**The volume per atom and density of crystals of two elements**

Using VASP 6.6.1, the volume per atom and density of 15 crystals of two elements were calculated with PBE. The results are set out in the table below.

| crystal | structure | volume per atom (Å³) | density (g/cm³) |
|---|---|---|---|
| LiSc3 | Cmmm | 23.9 | 2.5 |
| K2Au | CdI2 type | 52.1 | 2.9 |
| B6Br | Pm-3m | 10.9 | 3.2 |
| Na2Ru | Cmmm | 20.9 | 3.9 |
| FeO | wurtzite | 11.9 | 5.0 |
| Cr2Cd | antifluorite | 22.9 | 5.2 |
| GeBr | CsCl type | 23.6 | 5.4 |
| CoCl | CsCl type | 14.4 | 5.4 |
| SbSe4 | Pm-3m | 25.9 | 5.6 |
| SiAs3 | Cu3Au type | 18.5 | 5.7 |
| Ge3Sn2 | P-3m1 | 24.4 | 6.2 |
| LaTe | rock salt | 34.1 | 6.5 |
| TiCo | CsCl type | 13.3 | 6.7 |
| PbSe | P1 | 32.0 | 7.4 |
| CdW2 | CdI2 type | 17.5 | 15.2 |

The density and the volume per atom of these crystals do not appear to be related in any clear way. The relation used throughout is that density is the mean atomic mass divided by the volume per atom. Expressed in u and Å³, this ratio becomes a density in g/cm³ once multiplied by 1.6605.